# Work function and maximum atomic spin moment: results for films that contain chromium

We ran LDA calculations in VASP for 7 films that contain chromium. The table shows the resulting work function and maximum atomic spin moment. Before the calculations, the structures were relaxed with PBE.

```
crystal         crystal structure                    film  work function (eV)  max. spin moment of an atom (μB)
CrFeTe2(010)                 Imm2                  11.4 Å               4.815                              3.61
CrSi(11-20)              P6_3/mmc                   8.3 Å               5.015                              2.23
Cr3Fe2B5(001)                   –  7 Å, Fe at the surface               5.152                              1.63
MnCrTe2(11-20)                R3m                   8.9 Å               5.019                              3.98
TiCrN2(110)                P4/mmm                   8.4 Å               3.775                              2.50
Cr2W3N5(11-20)                  –  7 Å, Cr at the surface               4.376                              2.17
CrSb2(101)                 I4/mcm                   4.3 Å               4.254                              3.55
```

There is no clear trend between work function and maximum atomic spin moment among these crystals.